## Band gap and volume per atom of crystals that contain germanium

The table below collects the band gap and volume per atom for 9 crystals that contain germanium, computed with SCAN+rVV10 in VASP. Unlike the other columns, the mean atomic mass follows from the formula alone.

```
crystal        structure  band gap (eV)  volume per atom (Å³)  mean atomic mass (u)
CdAg2GeTe4         I-42m            0.0                31.270                113.90
GeTe2          CdI2 type            0.0                26.744                109.28
SiGe2Sn             Pmm2            0.0                24.556                 73.01
Ge2SeS              R-3m            0.0                20.642                 64.07
Si3Ge3PbC           P3m1            0.0                20.282                 65.17
Si3Ge3SnC           P3m1            0.0                19.672                 54.11
TiPtGe      half-Heusler            1.2                17.069                105.19
GeC               P6_3mc            2.4                11.880                 42.32
GeSiC2              P3m1            2.0                11.062                 31.18
```

There's a trend here: go to a larger volume per atom and the band gap tends to be smaller. Take GeC and GeSiC2, though. The volume per atom of GeC is larger, 11.880 Å³ to 11.062 Å³, but its band gap, at 2.4 eV, is larger than the 2.0 eV of GeSiC2. Averaging the volume per atom over the 4 crystals that contain carbon gives 15.724 Å³. Over the others it gives 24.056 Å³. Nothing in the table has a volume per atom above that of CdAg2GeTe4, 31.270 Å³, or below that of GeSiC2, 11.062 Å³.